The 8 crystals of space group P4mm in the table below were treated with G0W0@PBE in VASP, and their calculated minimum direct gaps are listed. All calculations were carried out on structures relaxed beforehand with r2SCAN. The mean atomic mass given in the table is derived from the composition alone and is not a result of the calculations.

```
crystal    mean atomic mass (u)  minimum direct gap (eV)
CaHfPb2O6                 72.90                    2.203
SrTiO3                    36.70                    3.786
Y2ScInN4                  49.20                    0.956
MgZrO3                    32.71                    3.964
MgSnO3                    38.20                    2.722
MgTiO3                    24.03                    5.083
CaTiO3                    27.19                    4.694
CaZrPb2O6                 64.17                    2.169
```

Of the crystals considered, MgTiO3 has the largest minimum direct gap, at 5.083 eV, whereas Y2ScInN4, at 0.956 eV, has the smallest. A higher mean atomic mass is, on the whole, accompanied by a smaller minimum direct gap. CaHfPb2O6 and Y2ScInN4 depart from this pattern: with 72.90 u against 49.20 u, CaHfPb2O6 has the higher mean atomic mass, yet its minimum direct gap of 2.203 eV is larger than the 0.956 eV found for Y2ScInN4. Separating the table into the 3 crystals that contain titanium and the others gives mean minimum direct gaps of 4.521 eV and 2.403 eV respectively. The minimum direct gap diminishes with each step down the group in the series MgTiO3 5.083 eV, CaTiO3 4.694 eV, SrTiO3 3.786 eV, in which all other elements are kept the same.